Table of minimum optical phonon frequencies for crystals of space group P4/mmm

For 16 crystals of space group P4/mmm I computed the minimum optical phonon frequencies using MACE-MPA-0 as implemented in MACE. The values are collected below. The mean atomic mass is determined by the formula and is not a computed result.

```
crystal     min. optical phonon at Γ (cm⁻¹)  mean atomic mass (u)
LaScN2                              −339.19                    53
YAlBi2O6                            −279.30                    63
TiCdSeO2                            −238.44                    54
CaNbSO2                             −182.66                    39
BaZnCd2O4                           −174.24                    61
NbVSiC                               −78.60                    46
MgZr2As3Cl                            17.61                    67
Tl2PdCl4                              18.24                    94
HfNbN2                                28.33                    75
FeCo6Pt7                              35.66                   127
Ba2ZnHgO4                             45.48                    76
SrTa2SnO6                             57.55                    66
HfZn5Ni                               77.39                    81
CoNi2PtRu4                           103.81                    97
TiTaCo6                              124.45                    73
NbWMo2                               145.01                   117
```

The minimum optical phonon frequency ranges from −339.19 cm⁻¹ for LaScN2 to 145.01 cm⁻¹ for NbWMo2. There is a tendency for the minimum optical phonon frequency to be higher in crystals whose mean atomic mass is higher, but it does not hold for every pair. Compare FeCo6Pt7 with TiTaCo6: the first has the higher mean atomic mass (127 u against 73 u) and still the lower minimum optical phonon frequency (35.66 cm⁻¹ against 124.45 cm⁻¹). Mean minimum optical phonon frequency: 87.97 cm⁻¹ over the 3 crystals that contain cobalt, −69.45 cm⁻¹ over the rest.

A negative value in this table of phonon frequencies stands for an imaginary frequency. I take that to mean the structure is not stable in this form.